Calculated mean nearest-neighbour distance and density of crystals of four elements

This page collects calculated mean nearest-neighbour distance and density for 10 crystals of four elements. The calculations used PBEsol as implemented in the unnamed code. These calculations say nothing about whether each crystal can be made. Some of them have never been more than hypothetical.

| crystal | mean nearest-neighbour distance (Å) | density (g/cm³) |
|---|---|---|
| Co8CuAg2Ir (Pm) | 2.4594 | 10.94 |
| HfTi2MoN4 (I-4m2) | 2.1097 | 8.84 |
| CaCo2Si4O12 (C2) | 1.6947 | 3.61 |
| ZnCdSi2Bi4 (I-4) | 2.7131 | 7.03 |
| Y3Mg3CuAg2 (Amm2) | 2.8268 | 5.20 |
| NiCu2SnSe4 (I-4) | 2.3527 | 6.00 |
| BaSc2NbO6 (R32) | 2.0162 | 5.30 |
| CaZr2PbS6 (Pmm2) | 2.5082 | 4.14 |
| AlGa6InN8 (Pm) | 1.9409 | 5.95 |
| In8As4P3N (R3m) | 2.4547 | 5.44 |

Of all entries, Co8CuAg2Ir reaches the highest density with 10.94 g/cm³, while CaCo2Si4O12 stays at 3.61 g/cm³, the lowest value listed. The mean nearest-neighbour distance varies without a clear pattern when the crystals are ordered by density.